Crystals with the rock-salt structure, computed isotopically pure lattice thermal conductivity at 300 K and longitudinal speed of sound

For 10 crystals with the rock-salt structure, isotopically pure lattice thermal conductivity at 300 K and longitudinal speed of sound were calculated with PET-OMAD-S, using UPET. The results are tabulated below.

```
crystal  lattice thermal conductivity at 300 K, single isotopes (W/(m K))  longitudinal speed of sound (km/s)
BaSe                                                                 6.06                                3.62
SrSe                                                                13.43                                4.05
BaS                                                                  5.65                                4.17
CaSe                                                                15.81                                4.82
SrS                                                                 10.31                                5.02
NaF                                                                 12.65                                5.62
ZnO                                                                  7.12                                6.20
CaS                                                                 25.91                                6.55
MgS                                                                 18.16                                7.30
CaO                                                                 20.46                                7.84
```

- Of all entries, CaS shows the highest isotopically pure lattice thermal conductivity at 300 K (25.91 W/(m K)) and BaS the lowest (5.65 W/(m K)).
- A higher longitudinal speed of sound generally goes with a higher isotopically pure lattice thermal conductivity at 300 K, though not in every case.
- The tendency does not hold for ZnO and SrSe. Despite a higher longitudinal speed of sound (6.20 km/s against 4.05 km/s), ZnO has a lower isotopically pure lattice thermal conductivity at 300 K, 7.12 W/(m K) against 13.43 W/(m K).
- Mean isotopically pure lattice thermal conductivity at 300 K: 20.73 W/(m K) for the 3 crystals that contain calcium, 10.48 W/(m K) for the rest.